## Table of density, transverse speed of sound and shear modulus for crystals that contain magnesium

Below are the density, transverse speed of sound and shear modulus of 9 crystals that contain magnesium. They were calculated, not measured. The method was PET-MAD-S 1.6, and the program was UPET 0.3.1.

| crystal | structure | density (g/cm³) | transverse speed of sound (km/s) | shear modulus (GPa) |
|---|---|---|---|---|
| La4Mg3InAg8 | Pm-3m | 7.082 | 0.687 | 3.34 |
| Mg2Hg3Te4Se | Imm2 | 6.128 | 1.424 | 12.42 |
| Mg6Se5S | Cm | 3.079 | 2.389 | 17.57 |
| Mg5Cd | P-62m | 2.960 | 2.641 | 20.65 |
| Mg3Zn3SeS5 | P3m1 | 3.250 | 2.791 | 25.32 |
| MgZn4SeS4 | R3m | 3.934 | 2.747 | 29.61 |
| Mg2AgAu | P4/mmm | 8.323 | 1.920 | 30.67 |
| Mg2Ge | antifluorite | 3.120 | 3.829 | 45.74 |
| MgHf3N4 | Pm-3m | 11.323 | 3.923 | 174.26 |

Crystals with a higher shear modulus mostly have a higher transverse speed of sound as well. Mg2AgAu and Mg5Cd go against this tendency. Mg2AgAu has the higher shear modulus, 30.67 GPa against 20.65 GPa. Yet its transverse speed of sound is lower, 1.920 km/s against 2.641 km/s. The transverse speed of sound ranges from 0.687 km/s for La4Mg3InAg8 to 3.923 km/s for MgHf3N4.